Calculated maximum atomic spin moment and maximum gap near the Fermi level of point defects in crystals that contain arsenic

For 9 point defects in crystals that contain arsenic, the maximum atomic spin moment and maximum gap near the Fermi level were calculated with HSEsol, using VASP, and the results are collected in the following table. Before the values were computed, the structures were relaxed with r2SCAN.

\begin{tabular}{lrrrr}
\hline
crystal & crystal structure & defect & max. spin moment of an atom (μB) & max. gap near the Fermi level (eV) \\
\hline
Al3AsP2 & P3m1 & Te-doped, cell of 54 atoms & 0.023 & 1.7 \\
AlAs & wurtzite & Al vacancy, cell of 71 atoms & 0.301 & 1.3 \\
Al4As3P & Amm2 & P interstitial, cell of 65 atoms & 0.134 & 0.9 \\
Al4Ga3AsP6 & R3m & Al vacancy (site 4 of 4), cell of 41 atoms & 0.313 & 0.8 \\
AlBAs2 & I2\_12\_12\_1 & As vacancy (site 3 of 3), cell of 31 atoms & 0.156 & 0.8 \\
AlGa2InAs4 & P-4m2 & As vacancy (next to 2 Ga and 2 In), cell of 63 atoms & 0.094 & 0.7 \\
Al4SbAs2P & I-4 & As vacancy (site 2 of 2), cell of 31 atoms & 0.040 & 0.6 \\
Al2In3As3P2 & R3m & As vacancy (site 2 of 3), cell of 29 atoms & 0.073 & 0.4 \\
Al3GaSb2As2 & Pm & Sb vacancy (site 1 of 2), cell of 31 atoms & 0.212 & 0.3 \\
\hline
\end{tabular}

The maximum atomic spin moment ranges from 0.023 μB for Te-doped Al3AsP2 to 0.313 μB for the Al vacancy in Al4Ga3AsP6. For the crystals listed here, the maximum gap near the Fermi level cannot be predicted from the maximum atomic spin moment in any clear way.